### A table of calculated bulk modulus and elastic constant C33 for crystals that contain silicon

The table lists the bulk modulus and elastic constant C33 of 13 crystals that contain silicon, calculated with PBE in the unnamed plane-wave code.

```
crystal	structure	bulk modulus (GPa)	C33 (GPa)
Li6WSiS8	P-42m	10	19.9
AlCuSiSe4	I-4	41	65.3
Zn2SiSnO6	R3	123	176.1
GdPdRuSi2	I-4m2	143	238.9
CoPtSi4	R-3m	161	239.3
LiRh2Si2	P4/mbm	166	373.7
Mg4Ti2SiGeO12	R3	168	273.9
CoRuSi4	P4/mmm	170	222.4
VSi2	P6_222	175	438.0
ZrNiRuSi2	I-4m2	183	320.7
Si4SnC5	I-4m2	192	332.2
WSiC2	P6_3mc	220	454.7
SiC7	P3m1	333	972.4
```

The highest bulk modulus in the table was found for SiC7, at 333 GPa, and the lowest for Li6WSiS8, at 10 GPa. The bulk modulus tended to rise with the elastic constant C33. The comparison of CoPtSi4 with CoRuSi4 ran counter to this: an elastic constant C33 of 239.3 GPa against 222.4 GPa came with a bulk modulus of 161 GPa against 170 GPa, so the bulk modulus of CoPtSi4 was lower. Grouping the crystals showed a mean bulk modulus of 248 GPa for the 3 that contain carbon, against 134 GPa for all others.

These results did not indicate whether all listed crystals are accessible in practice, and some of them have been described only on paper.